In the table, calculated values of the densities of states near the Fermi level are given for 9 crystals of space group I4/mcm. The calculations were performed with FLEUR MaX-R8.1 at the WC level. Prior to these calculations, the structures were relaxed with PBEsol. The mean atomic mass is not a result of the calculations but follows directly from the chemical formula.

| crystal | mean atomic mass (u) | DOS within 0.2 eV of the Fermi level (states/eV per atom) |
|---|---|---|
| Co2Rh | 73.59 | 1.2 |
| Co2Cu | 60.47 | 1.1 |
| Zr2Ni | 80.38 | 1.0 |
| Zr2Ga | 84.06 | 0.9 |
| Ni2B | 42.73 | 0.6 |
| PtPb2 | 203.16 | 0.5 |
| PdPb2 | 173.61 | 0.5 |
| Hf2Ge | 143.20 | 0.4 |
| In2Ag | 112.50 | 0.4 |

The mean atomic mass and the density of states near the Fermi level are found to change in opposite directions in most cases. Co2Rh goes against this: its mean atomic mass is higher than that of Ni2B (73.59 u against 42.73 u), yet its density of states near the Fermi level is higher (1.2 states/eV per atom against 0.6 states/eV per atom).